**Crystals of space group P6_3/mmc: density, volume per atom and density of states near the Fermi level**

Calculations with r2SCAN in the unnamed code gave the density, volume per atom and density of states near the Fermi level of 18 crystals of space group P6_3/mmc, which are collected in this table. The mean atomic mass was obtained from the formula of each crystal, not from the calculations.

```
crystal,density (g/cm³),volume per atom (Å³),mean atomic mass (u),DOS within 0.2 eV of the Fermi level (states/eV per atom)
La,6.19,37.251,139,1.480
BaZnSi,4.75,26.895,77,0.230
YMgGe,4.77,21.556,62,0.461
ScP,3.29,19.139,38,0.117
Zr2TlC,8.93,18.548,100,0.280
Hf2PbC,13.33,17.941,144,0.351
Zr2GaC,6.45,17.007,66,0.321
Pt2Si3,9.91,15.900,95,0.251
Al3Pt,7.27,15.760,69,0.398
Mo3Ge,9.82,15.242,90,0.578
Ir3Mo,19.41,14.383,168,0.570
GaMo2C,8.58,13.236,68,0.537
Ti2GaN,5.78,12.884,45,0.400
AlW2N,13.29,12.762,102,0.423
Ti2CS,4.66,12.457,35,0.257
Ti2SiN,4.68,12.225,34,0.333
ZrHfN2,10.40,11.881,74,0.073
V2GaC,6.47,11.780,46,0.564
```

- The density ranged from 3.29 g/cm³ for ScP to 19.41 g/cm³ for Ir3Mo.
- Crystals with a higher density mostly had a higher mean atomic mass as well.
- ZrHfN2 and La went against this. With a density of 10.40 g/cm³, ZrHfN2 exceeded La, at 6.19 g/cm³, yet the mean atomic mass of ZrHfN2 was 74 u and thus lower than the 139 u of La.
- La was less dense than ZrHfN2 despite its heavier atoms. Its volume per atom of 37.251 Å³, against 11.881 Å³ for ZrHfN2, accounted for this.
- Splitting the table into the 3 crystals that contain molybdenum and the rest gave mean densities of 12.60 g/cm³ and 7.34 g/cm³.